### Crystals that contain zirconium: minimum direct gaps

We calculated the minimum direct gaps of 9 crystals that contain zirconium with LDA in PySCF, and the table summarizes the results. All structures used here were first relaxed with PBEsol. Unlike the other columns, the mean atomic mass follows from the chemical formula and needs no calculation.

| crystal | structure | minimum direct gap (eV) | mean atomic mass (u) |
|---|---|---|---|
| ZrO2 | P4_2/mnm | 3.45 | 41.07 |
| ZrO2 | P4_2/nmc | 4.02 | 41.07 |
| SrZrO3 | R3c | 3.72 | 45.37 |
| SrZrO3 | cubic perovskite | 3.49 | 45.37 |
| ZrS2 | P4_2/nmc | 0.75 | 51.78 |
| BaZrCl2O2 | P4mm | 1.69 | 55.24 |
| BaZrO3 | cubic perovskite | 3.26 | 55.31 |
| Sr2ZrPbO6 | P4/mmm | 0.94 | 56.97 |
| ZrSe2 | P4_2/nmc | 0.37 | 83.06 |

Of all the crystals listed, ZrO2 (P4_2/nmc) has the largest minimum direct gap, at 4.02 eV. The smallest value belongs to ZrSe2, at 0.37 eV. The minimum direct gap and the mean atomic mass tend to move in opposite directions here: a larger minimum direct gap usually comes with a lower mean atomic mass. SrZrO3 (R3c) and ZrO2 (P4_2/mnm) go against this trend. SrZrO3 (R3c) has the larger minimum direct gap of the two (3.72 eV against 3.45 eV), yet its mean atomic mass (45.37 u) is higher than that of ZrO2 (P4_2/mnm) (41.07 u). Down the group, the minimum direct gap falls steadily: ZrO2 (P4_2/nmc) 4.02 eV, ZrS2 0.75 eV, ZrSe2 0.37 eV.